**Crystals of space group P4/mmm: Fermi velocity, density of states near the Fermi level and formation energy**

The table below lists the Fermi velocity, density of states near the Fermi level and formation energy of 13 crystals of space group P4/mmm, all calculated with PBEsol in Quantum ESPRESSO 7.5.

| crystal | mean Fermi velocity (×10⁵ m/s) | DOS within 0.2 eV of the Fermi level (states/eV per atom) | formation energy (eV/atom) |
|---|---|---|---|
| V2MnNi | 2.351 | 1.29 | -0.148 |
| AlFe2Co | 2.479 | 0.92 | -0.123 |
| Ti2ZnPt | 2.944 | 0.98 | -0.535 |
| Sc2ZnAl | 3.219 | 0.63 | -0.441 |
| Ti2CuMo | 3.238 | 0.96 | -0.148 |
| CoCu3 | 3.782 | 0.72 | 0.100 |
| Ti2MnFe | 3.841 | 0.64 | -0.381 |
| Ti2RhRu | 3.877 | 0.77 | -0.745 |
| ZrHfGe2 | 4.222 | 0.25 | -0.733 |
| GaTlTe2 | 5.052 | 0.58 | -0.026 |
| ZnNiAu2 | 5.204 | 0.29 | -0.147 |
| GaInSbN | 6.627 | 0.57 | 0.619 |
| HfTaCN | 9.094 | 0.31 | -1.269 |

Crystals with a higher Fermi velocity mostly have a lower density of states near the Fermi level, though not in every case. Ti2RhRu and Sc2ZnAl go against this. Ti2RhRu has the higher Fermi velocity of the two (3.877 ×10⁵ m/s against 3.219 ×10⁵ m/s), yet its density of states near the Fermi level is higher: 0.77 states/eV per atom against 0.63 states/eV per atom. A further exception: GaInSbN has a higher Fermi velocity than ZrHfGe2 (6.627 ×10⁵ m/s and 4.222 ×10⁵ m/s), and still its density of states near the Fermi level of 0.57 states/eV per atom is higher than the 0.25 states/eV per atom of ZrHfGe2. Of all the crystals here, ZrHfGe2 has the lowest density of states near the Fermi level, 0.25 states/eV per atom, and V2MnNi the highest, 1.29 states/eV per atom.